**Computed values for crystals of two elements: effective electron mass and electronic permittivity**

Below are the effective electron mass and electronic permittivity of 15 crystals of two elements. None of these numbers comes from experiment. They were all calculated in VASP 6.6.1 at the PBE level.

```
crystal	electron mass (mₑ)	electronic relative permittivity
CaF2 (fluorite)	0.55	2.254
SiO2 (P6_222)	0.52	2.354
ZnF2 (Pbcn)	0.42	2.559
MgO (wurtzite)	0.34	2.982
MgO (P6_3mc)	0.34	3.008
ZrO2 (Pnma)	0.78	3.219
Ta2O5 (Pbam)	0.73	3.921
Ga2O3 (R-3c)	0.21	4.481
AlN (P6_3/mmc)	0.31	4.664
GeO2 (Pbcn)	0.19	4.720
YbSe (rock salt)	0.34	5.811
Ge3N4 (I-43d)	0.19	5.881
HgS (P3_221)	0.73	6.340
Zr3N4 (I-43d)	0.59	7.222
SnC7 (P-43m)	0.48	7.527
```

Look at the electronic permittivity and effective electron mass columns side by side. No clear trend appears in this set.